Calculated data: maximum shift of a host atom, defect formation energy and outward shift of the neighbours of 11 sodium vacancies. Method: SevenNet-l3i5. Program: SevenNet.

\begin{tabular}{lrrrrr}
\hline
crystal & crystal structure & defect & max. shift of a host atom (Å) & defect formation energy (eV) & mean outward shift of neighbours (Å) \\
\hline
Na3ZrF8 & Cmcm & Na vacancy (site 2 of 2), cell of 23 atoms & 1.96 & 6.0 & 0.4 \\
Na2Li2TeSe & R3m & Na vacancy (next to 6 Li, 3 Se and 1 Te), cell of 23 atoms & 0.47 & 1.6 & -0.2 \\
Na5LiF6 & P-3m1 & Na vacancy (site 3 of 3), cell of 35 atoms & 0.39 & 5.2 & 0.2 \\
KNaTiO3 & C2/c & Na vacancy, cell of 35 atoms & 0.22 & 3.2 & 0.1 \\
Na3I2Cl & P-3m1 & Na vacancy (next to 3 Cl and 3 I), cell of 23 atoms & 0.21 & 2.5 & 0.1 \\
K2NaCl3 & P-3m1 & Na vacancy, −1.2\% biaxial strain in the (0001) plane, cell of 23 atoms & 0.19 & 3.8 & 0.2 \\
Th3Na & Cu3Au type & Na vacancy, cell of 31 atoms & 0.15 & -0.2 & -0.1 \\
NaMgBO3 & C2/c & Na vacancy, cell of 35 atoms & 0.11 & 3.5 & 0.1 \\
Na2Sb4O11 & R-3c & Na vacancy, cell of 33 atoms & 0.09 & 4.5 & 0.1 \\
NaAgTe & P4/nmm & Na vacancy, cell of 23 atoms & 0.08 & 1.5 & 0.0 \\
NaYS2 & R-3m & Na vacancy, cell of 27 atoms & 0.05 & 2.5 & 0.1 \\
\hline
\end{tabular}

For defect formation energy, the top value is 6.0 eV, for the Na vacancy in Na3ZrF8. The bottom value is -0.2 eV, for the Na vacancy in Th3Na. There is a tendency here. Crystals with a larger outward shift of the neighbours usually have a higher defect formation energy. The Na vacancy in K2NaCl3 goes against this: its outward shift of the neighbours is larger than that of the Na vacancy in Na2Sb4O11 (0.2 Å against 0.1 Å), yet its defect formation energy is lower (3.8 eV against 4.5 eV).

Defect energies are for neutral defects, with atoms exchanged with the pure elements.